This table collects calculated density of states near the Fermi level and mean nearest-neighbour distance for 14 films with (110) faces. The calculations were carried out in Quantum ESPRESSO 7.5 with LDA.

| crystal | crystal structure | film | DOS within 0.2 eV of the Fermi level (states/eV per atom) | mean nearest-neighbour distance (Å) |
|---|---|---|---|---|
| NaTl(110) | – | 8 Å, Na at the surface | 0.56 | 3.1372 |
| LaSe(110) | rock salt | 6.3 Å | 0.60 | 2.9241 |
| SrMgScCd(110) | P4mm | 5.2 Å | 0.97 | 2.9230 |
| HgPd(110) | P4/mmm | 8.5 Å | 0.36 | 2.7581 |
| Mo(110) | bcc | 11.0 Å | 0.82 | 2.6228 |
| AlRu(110) | – | 12 Å, Al at the surface | 0.89 | 2.5478 |
| WMo4(110) | I4/m | 4.9 Å | 1.05 | 2.5353 |
| MnGa(110) | P4/mmm | 9.4 Å | 0.68 | 2.5305 |
| TiNiCu(110) | I4mm | 6.5 Å | 0.71 | 2.4278 |
| Cu(110) | fcc | 5.0 Å | 0.35 | 2.4160 |
| AlCo(110) | CsCl type | 9.9 Å | 0.56 | 2.3890 |
| Co(110) | fcc | 7.4 Å | 1.03 | 2.3221 |
| MnS(110) | rock salt | 5.1 Å | 0.92 | 2.2672 |
| HfN(110) | rock salt | 9.5 Å | 0.43 | 2.1671 |

In this table there is no clear relationship between the density of states near the Fermi level and the mean nearest-neighbour distance. Of the crystals in the table, WMo4(110) has the highest density of states near the Fermi level (1.05 states/eV per atom) and Cu(110) has the lowest density of states near the Fermi level (0.35 states/eV per atom).